For 16 crystals of space group P3m1 that contain tin, the table lists density and mean nearest-neighbour distance. These are calculated values, obtained with PBE in CP2K. Unlike the other values, the mean atomic mass does not depend on the calculations, only on the formula.

| crystal | mean atomic mass (u) | density (g/cm³) | mean nearest-neighbour distance (Å) |
|---|---|---|---|
| Si5Ge2SnC4 | 37.7 | 4.259 | 1.99 |
| V7GeSnC7 | 39.5 | 5.158 | 2.00 |
| Si4GeSnC2 | 41.0 | 3.925 | 2.10 |
| Si5Sn3C4 | 45.4 | 4.515 | 2.07 |
| ZnSnN2 | 53.0 | 6.175 | 2.07 |
| Hf2TiSnO8 | 54.3 | 3.170 | 1.88 |
| Si2Sn | 58.3 | 3.805 | 2.48 |
| Si3Ge4Sn2C | 62.4 | 4.595 | 2.36 |
| Hf3SnO8 | 65.2 | 3.633 | 1.93 |
| SiGe5Sn2 | 78.6 | 4.910 | 2.56 |
| Si3Sn5 | 84.7 | 4.650 | 2.66 |
| Nb2GeSn | 94.3 | 7.396 | 2.86 |
| SiSn5 | 103.6 | 5.025 | 2.76 |
| SiSn7 | 107.4 | 5.118 | 2.79 |
| Sr2In2SnPb | 121.8 | 5.858 | 3.15 |
| Si2Sn3Pb3 | 129.2 | 6.213 | 2.77 |

Nb2GeSn has the highest density in the table, at 7.396 g/cm³, and Hf2TiSnO8 the lowest, at 3.170 g/cm³. On the whole, crystals with a larger mean nearest-neighbour distance also have a higher density, though not without exceptions. Si3Sn5 has a larger mean nearest-neighbour distance than ZnSnN2 (2.66 Å against 2.07 Å), but its density, 4.650 g/cm³, is lower than that of ZnSnN2, 6.175 g/cm³. The mean nearest-neighbour distance hardly differs between Si4GeSnC2 (2.10 Å) and ZnSnN2 (2.07 Å), whereas the density does: 3.925 g/cm³ for Si4GeSnC2, 6.175 g/cm³ for ZnSnN2.